I ran rev-vdW-DF2 calculations in VASP for 16 sheets that contain nickel, and the table gives the resulting maximum atomic spin moment and band gap.

| crystal | form | max. spin moment of an atom (μB) | band gap (eV) |
|---|---|---|---|
| TiNiCl6 | 2 layers | 1.4 | 1.189 |
| NiCl2 | single layer | 1.4 | 0.964 |
| NiPbI4 | single layer | 1.3 | 0.551 |
| MnNi2Cl6 | single layer | 4.4 | 0.514 |
| MnNiSe2 | 4 layers | 3.2 | 0.000 |
| MnNiP2S6 | 2 layers | 4.2 | 0.000 |
| MnNiTe2 | 3 layers | 3.3 | 0.000 |
| NiSO | turned 180°, O over S | 0.6 | 0.000 |
| NiI2 | 3 layers | 1.2 | 0.000 |
| CoNiBr4 | 2 layers | 2.4 | 0.000 |
| TiNiBr2O2 | 2 layers | 1.4 | 0.000 |
| NiIBr | 4 layers | 1.3 | 0.000 |
| NiSnCl2O2 | single layer | 1.5 | 0.000 |
| FeNiCl4 | single layer | 3.5 | 0.000 |
| Ni2SbPS6 | 2 layers | 0.6 | 0.000 |
| NiSnP2Se6 | 2 layers | 1.0 | 0.000 |

Averaged over the 4 crystals that contain manganese, the maximum atomic spin moment is 3.8 μB. For the rest of the table the mean is 1.5 μB. In this set of crystals, the maximum atomic spin moment and the band gap do not appear to be related in any clear way.